The table lists ionisation energy, band gap and surface energy for 11 films that contain antimony. All values were calculated with PBEsol in CP2K.

| crystal | crystal structure | film | ionisation energy (eV) | band gap (eV) | surface energy (J/m²) |
|---|---|---|---|---|---|
| In6SbAs5(010) | Cm | 19.6 Å | 4.59 | 0.20 | 0.5 |
| In3Sb2As(100) | I-4m2 | 4.5 Å | 4.74 | 0.83 | 0.4 |
| Ga5SbAs4(010) | Cm | 8.2 Å | 4.82 | 0.79 | 0.6 |
| GaInSbAs(11-20) | P3m1 | 8.6 Å | 4.84 | 0.96 | 0.3 |
| In2SbP(11-20) | R3m | 8.8 Å | 4.87 | 0.90 | 0.4 |
| Ga5Sb4As(100) | I-4 | 9.5 Å | 4.88 | 0.81 | 0.7 |
| AlInSbP(11-20) | P3m1 | 6.4 Å | 5.00 | 0.25 | 0.4 |
| Ga2In2SbAs3(010) | Cm | 4.2 Å | 5.05 | 1.32 | 0.4 |
| GeSb2Se4(11-20) | R-3m | 3.8 Å | 5.18 | 1.16 | 0.1 |
| AlInSbAs(11-20) | R3m | 4.3 Å | 5.26 | 1.50 | 0.4 |
| Li2TaSbO6(11-20) | R-3 | 7.8 Å | 7.13 | 2.08 | 1.5 |

As a tendency, a larger band gap goes with a higher ionisation energy. In3Sb2As(100) and AlInSbP(11-20) go against the tendency. The band gap is larger for In3Sb2As(100), at 0.83 eV against 0.25 eV. Its ionisation energy is still lower, at 4.74 eV against 5.00 eV. A further exception is GaInSbAs(11-20) compared with Ga5Sb4As(100). The band gap of GaInSbAs(11-20) is larger: 0.96 eV versus 0.81 eV. Its ionisation energy is still lower: 4.84 eV versus 4.88 eV. The band gap ranges from 0.20 eV for In6SbAs5(010) to 2.08 eV for Li2TaSbO6(11-20).